Calculated values, PBEsol in GPAW 26.7.0: degree of spin polarisation near the Fermi level, net spin moment per atom and formation energy for 9 crystals of space group P-4m2, one row per crystal. I took the mean atomic mass from the formula, not from the calculations.

```
crystal      degree of spin polarisation (%)  net moment per atom (μB)  mean atomic mass (u)  formation energy (eV/atom)
Co3Cu3Sb2                              44.20                     0.320                  76.4                      0.1147
MnCo3Ni3Pt                             19.80                     1.147                  75.4                      0.0065
TiMoS4                                 37.58                     0.304                  45.3                     -0.6581
FeCo2Ni4Pd                             70.02                     1.112                  64.4                      0.0045
Zr2FeBiTe2                             16.75                     0.353                 117.1                     -0.4796
MnCo2Ni4Pd                             35.49                     1.102                  64.2                      0.0392
Mn3In2Ru3C2                            26.45                     0.574                  72.2                      0.0205
V2Cu3Ir3                               35.49                     0.181                 108.6                     -0.1193
Fe2Co3Pt3                              44.80                     1.483                 109.2                     -0.1084
```

FeCo2Ni4Pd has the highest degree of spin polarisation near the Fermi level in the table (70.02 %), and Zr2FeBiTe2 has the lowest degree of spin polarisation near the Fermi level (16.75 %). In these crystals the mean atomic mass and the degree of spin polarisation near the Fermi level look unrelated.